For 8 crystals that contain aluminium, the density, Fermi velocity, volume per atom and density of states near the Fermi level were calculated with PBE using VASP, and the results are collected in the table.

```
crystal,structure,density (g/cm³),mean Fermi velocity (×10⁵ m/s),volume per atom (Å³),DOS within 0.2 eV of the Fermi level (states/eV per atom)
MgAl2,CdI2 type,2.345,11.56,18.5,0.366
Al2CuAg,Heusler,6.150,9.25,15.2,0.415
AlW,R-3m,11.103,5.83,15.8,0.557
Al2CuRh,P4mm,6.517,4.83,14.0,0.438
Al2CoIr,Heusler,9.900,3.38,12.8,0.416
AlCoAg,R3m,7.396,3.28,14.5,0.691
AlCo2Ir,P4/mmm,11.404,2.82,12.3,0.934
LuHfNbAl,Pmm2,9.365,2.56,21.0,1.284
```

On the whole, the density was higher where the density of states near the Fermi level was higher, although the tendency was not strict. The tendency did not hold for AlCoAg and Al2CoIr. Although the density of states near the Fermi level of AlCoAg was higher (0.691 states/eV per atom, compared with 0.416 states/eV per atom), its density came out lower (7.396 g/cm³, compared with 9.900 g/cm³). The density ranged from 2.345 g/cm³ for MgAl2 to 11.404 g/cm³ for AlCo2Ir, so these two crystals had the lowest and the highest density in the set.